### Values of electronic permittivity and density for crystals that contain magnesium

For 6 crystals that contain magnesium, the electronic permittivity and density were computed with PBE using VASP, and the results are given in the table.

```
crystal     structure  electronic relative permittivity  density (g/cm³)
Mg2PBr           P3m1                               5.8             2.83
CsRbMg2Cl6      P-6m2                               2.6             2.74
MgZn2SeS2        P3m1                               5.6             3.70
MgTe        NiAs type                               9.0             4.73
MgZnO2           P3m1                               3.8             4.11
SrMgCl4          R-3m                               3.1             2.77
```

Values of the density extend from 4.73 g/cm³ in the case of MgTe to 2.74 g/cm³ in the case of CsRbMg2Cl6. Across the table, the density is usually higher where the electronic permittivity is higher. Compared with MgZnO2, Mg2PBr has a higher electronic permittivity (5.8 versus 3.8) but a lower density (2.83 g/cm³ versus 4.11 g/cm³), contrary to the general pattern.